The table below lists the volumes per atom of 15 crystals of space group P4/mmm, as calculated with PBE in VASP 6.6.1. The mean atomic mass follows from the formula of each crystal and is not among the calculated results.

| crystal | volume per atom (Å³) | mean atomic mass (u) |
|---|---|---|
| ReB3 | 8.5 | 55 |
| TiW3C4 | 10.4 | 81 |
| HfB | 13.4 | 95 |
| Pd2IrSi2 | 15.5 | 92 |
| Ir4W | 17.6 | 191 |
| CdMo | 17.8 | 104 |
| Lu2AsN | 18.7 | 110 |
| MnSb | 19.3 | 88 |
| MgCd3S4 | 20.2 | 61 |
| GaSn4S3 | 24.7 | 80 |
| In4Ru | 25.2 | 112 |
| SrCdCl4 | 26.5 | 57 |
| CaHfS2 | 33.9 | 71 |
| SbSe5 | 35.1 | 86 |
| Mg2I | 47.2 | 59 |

The largest volume per atom in the table belongs to Mg2I, at 47.2 Å³, and the smallest to ReB3, at 8.5 Å³. Knowing the volume per atom of a crystal in this table tells us little about its mean atomic mass.